The table lists the maximum gap near the Fermi level and distance to the site's neighbours of 6 point defects in crystals that contain selenium. All values were calculated with PBEsol in SIESTA.

| crystal | crystal structure | defect | max. gap near the Fermi level (eV) | mean distance to neighbours (Å) |
|---|---|---|---|---|
| Ge2Sn2Te3Se | Cm | 8.33% Br | 0.250 | 3.13 |
| Cd2TeSe | P-4m2 | Cl-doped, cell of 32 atoms | 0.489 | 2.82 |
| Cd2SeS | P3m1 | 25% Cl | 0.659 | 2.72 |
| Pt3Se4S2 | – | Te-doped, sheet, cell of 27 atoms | 1.189 | 2.67 |
| GeSnSe2S2 | – | 25% Ga, sheet | 0.389 | 2.57 |
| Zn2SeS | P-4m2 | 25% Al, +0.5% biaxial strain in the (001) plane | 1.590 | 2.41 |

Zn2SeS with 25% Al has the largest maximum gap near the Fermi level of the table, 1.590 eV. Ge2Sn2Te3Se with 8.33% Br has the smallest, 0.250 eV. In most pairs of crystals, the one with the larger maximum gap near the Fermi level has the smaller distance to the site's neighbours. Cd2SeS with 25% Cl and GeSnSe2S2 with 25% Ga go against this tendency. Cd2SeS with 25% Cl has the larger maximum gap near the Fermi level, 0.659 eV against 0.389 eV. Yet its distance to the site's neighbours is larger, 2.72 Å against 2.57 Å.